For 10 crystals of three elements, Young's modulus, mean nearest-neighbour distance and transverse speed of sound were computed at the PET-OMat-S level with UPET, as listed below.

| crystal | Young's modulus (GPa) | mean nearest-neighbour distance (Å) | transverse speed of sound (km/s) |
|---|---|---|---|
| ZrTaC2 (P-3m1) | 437.70 | 2.28 | 4.20 |
| CoNi2B3 (C2/m) | 304.31 | 1.94 | 4.00 |
| B5Sb3As2 (Imm2) | 211.70 | 2.15 | 3.99 |
| W3Si4Ge2 (Cm) | 348.80 | 2.62 | 3.71 |
| Ga3InAs4 (P3m1) | 81.15 | 2.52 | 2.51 |
| Fe3Pd4Pt (Pmmm) | 177.36 | 2.68 | 2.45 |
| Ta3Te5Se (Cm) | 96.74 | 2.72 | 2.13 |
| Cd6Te5Se (Cm) | 35.18 | 2.81 | 1.55 |
| Hf2GaRh (Pmmm) | 79.59 | 2.86 | 1.52 |
| TiTaMo2 (P4/mmm) | 60.66 | 2.77 | 1.40 |

Where the mean nearest-neighbour distance is larger, the transverse speed of sound is usually lower. Compare ZrTaC2 with CoNi2B3: mean nearest-neighbour distance 2.28 Å and 1.94 Å, transverse speed of sound 4.20 km/s and 4.00 km/s. Here the larger mean nearest-neighbour distance comes with the higher transverse speed of sound. Of all entries, ZrTaC2 reaches the highest transverse speed of sound (4.20 km/s), while TiTaMo2 has the lowest (1.40 km/s).